## Crystals of space group P-6m2 compared by density, formation energy and mean nearest-neighbour distance

For 7 crystals of space group P-6m2, we calculated the density, formation energy and mean nearest-neighbour distance with MACE-MPA-0, using MACE, and collect the results here. No calculation is needed for the mean atomic mass, which the formula fixes.

| crystal | density (g/cm³) | mean atomic mass (u) | formation energy (eV/atom) | mean nearest-neighbour distance (Å) |
|---|---|---|---|---|
| Al4AsPSe3 | 3.67 | 50 | -0.23 | 2.546 |
| Al3Cu | 3.99 | 36 | -0.04 | 2.658 |
| CuScO2 | 4.70 | 35 | -2.17 | 2.105 |
| Cu4As2Se | 5.95 | 69 | 0.20 | 2.360 |
| Cu3Te2Se | 6.02 | 87 | -0.04 | 2.518 |
| Nb3VN4 | 7.68 | 48 | -1.00 | 2.185 |
| VCrMo2N4 | 7.83 | 44 | -0.56 | 2.090 |

- Broadly, a larger mean nearest-neighbour distance goes with a lower density in this set.
- Compare Cu3Te2Se and CuScO2: Cu3Te2Se has the larger mean nearest-neighbour distance, 2.518 Å against 2.105 Å, yet its density of 6.02 g/cm³ is higher than the 4.70 g/cm³ found for CuScO2.
- The mean nearest-neighbour distance of CuScO2 is 2.105 Å and that of VCrMo2N4 is 2.090 Å, nearly equal, but the densities differ clearly, 4.70 g/cm³ versus 7.83 g/cm³.
- Of all entries, Al3Cu has the largest mean nearest-neighbour distance, at 2.658 Å, and VCrMo2N4 the smallest, at 2.090 Å.